We calculate the density, effective electron mass and volume per atom of 7 crystals of three elements with r2SCAN, using VASP, and collect the results in the table below.

| crystal | density (g/cm³) | electron mass (mₑ) | volume per atom (Å³) |
|---|---|---|---|
| TaBiO4 (P-4m2) | 10.115 | 0.87 | 12.42 |
| BaSiO3 (cubic perovskite) | 6.504 | 0.25 | 10.90 |
| WSeO6 (P4mm) | 5.653 | 0.75 | 13.17 |
| Si5Ge7N16 (P1) | 4.483 | 0.36 | 11.55 |
| V2WO8 (Cmm2) | 4.861 | 0.83 | 12.85 |
| Cd2SeS (Cm) | 5.135 | 0.12 | 27.15 |
| SrGa2Te4 (Cccm) | 5.173 | 0.25 | 33.82 |

In this table, density and effective electron mass show no clear relation. Of all crystals in the table, TaBiO4 has the highest density (10.115 g/cm³) and Si5Ge7N16 the lowest (4.483 g/cm³). Averaging the density gives 6.783 g/cm³ over the 4 crystals that contain oxygen and 4.930 g/cm³ over the others.